We use VASP with r2SCAN to calculate the formation energy, density, density of states near the Fermi level and Fermi velocity of 7 crystals that contain carbon. The table shows the results.

| crystal | formation energy (eV/atom) | density (g/cm³) | DOS within 0.2 eV of the Fermi level (states/eV per atom) | mean Fermi velocity (×10⁵ m/s) |
|---|---|---|---|---|
| GeC (WC type) | 1.648 | 6.3 | 0.36 | 10.48 |
| HfWC (P3m1) | -0.509 | 14.8 | 0.24 | 2.33 |
| HfNbCN (R3m) | -1.324 | 10.8 | 0.33 | 6.80 |
| TaVC2 (P4/mmm) | -0.605 | 10.4 | 0.49 | 5.34 |
| HfWC2 (P-6m2) | -0.421 | 12.2 | 0.30 | 7.37 |
| PaC2 (I4/mmm) | -0.462 | 10.6 | 0.75 | 3.99 |
| TiNbC (P3m1) | -0.671 | 6.2 | 0.94 | 2.72 |

The highest density we find is that of HfWC, 14.8 g/cm³, and the lowest density is that of TiNbC, 6.2 g/cm³. Most crystals follow one pattern here: the higher the density of states near the Fermi level, the lower the density. The trend breaks for PaC2 and GeC. Although the density of states near the Fermi level of PaC2 is higher (0.75 states/eV per atom, compared with 0.36 states/eV per atom for GeC), the density of PaC2 is higher (10.6 g/cm³, compared with 6.3 g/cm³). The mean density is 12.6 g/cm³ for the 3 crystals that contain hafnium, compared with 8.4 g/cm³ for the rest of the table.